### Maximum shift of a host atom, maximum atomic spin moment and density of states near the Fermi level across point defects in crystals that contain iron, as calculated

Unnamed-code calculations at the PBEsol level supplied the maximum shift of a host atom, maximum atomic spin moment and density of states near the Fermi level of the 15 point defects in crystals that contain iron collected here.

| crystal | crystal structure | defect | max. shift of a host atom (Å) | max. spin moment of an atom (μB) | DOS within 0.4 eV of the Fermi level (states/eV per atom) |
|---|---|---|---|---|---|
| FeNi2Pt | Cmmm | Fe vacancy, cell of 31 atoms | 0.05 | 3.01 | 1.014 |
| Fe6PdPt | P4/mmm | Pt-on-Pd antisite, cell of 32 atoms | 0.01 | 2.65 | 1.157 |
| Fe2NiPt | Cmmm | Fe vacancy, cell of 31 atoms | 0.04 | 2.81 | 0.859 |
| Ba2NbFeO6 | P4/mmm | O vacancy (next to 1 Fe and 1 Nb), cell of 29 atoms | 0.16 | 3.29 | 0.235 |
| FeNi | P4/mmm | O interstitial, cell of 33 atoms | 0.13 | 2.57 | 0.845 |
| FeNiPt2 | P4/mmm | Pt-on-Fe antisite, cell of 32 atoms | 0.06 | 3.16 | 0.954 |
| KFe2As2 | I4/mmm | Fe vacancy, cell of 24 atoms | 0.13 | 1.39 | 0.707 |
| Fe8Co3Ni | Pm-3m | Fe-on-Co antisite, cell of 24 atoms | 0.00 | 2.70 | 0.979 |
| KFeF3 | I4/mcm | F vacancy (site 2 of 2), cell of 29 atoms | 0.15 | 3.35 | 0.651 |
| Fe2Ni | Immm | N interstitial, cell of 28 atoms | 0.14 | 2.56 | 1.067 |
| Zr6Al2Fe | P-62m | Fe-on-Zr antisite (13-fold site), cell of 27 atoms | 0.17 | 2.57 | 1.076 |
| Fe2B | I4/mcm | B-on-Fe antisite, cell of 24 atoms | 0.16 | 1.67 | 0.872 |
| ZrFe2 | cubic Laves | Zr-on-Fe antisite, cell of 24 atoms | 0.09 | 1.59 | 1.021 |
| Fe6AuPt | P4/mmm | Au-on-Fe antisite (next to 8 Fe and 4 Pt), cell of 32 atoms | 0.13 | 2.68 | 0.989 |
| FeCuSe2 | P-42m | Fe-on-Cu antisite (10-fold site), cell of 32 atoms | 0.08 | 2.80 | 0.445 |

There is no obvious trend linking maximum shift of a host atom to density of states near the Fermi level among these crystals. The largest maximum shift of a host atom in the table belongs to the Fe-on-Zr antisite in Zr6Al2Fe, at 0.17 Å, and the smallest maximum shift of a host atom to the Fe-on-Co antisite in Fe8Co3Ni, at 0.00 Å. The 5 crystals that contain platinum have a mean maximum shift of a host atom of 0.06 Å, against 0.12 Å for the rest.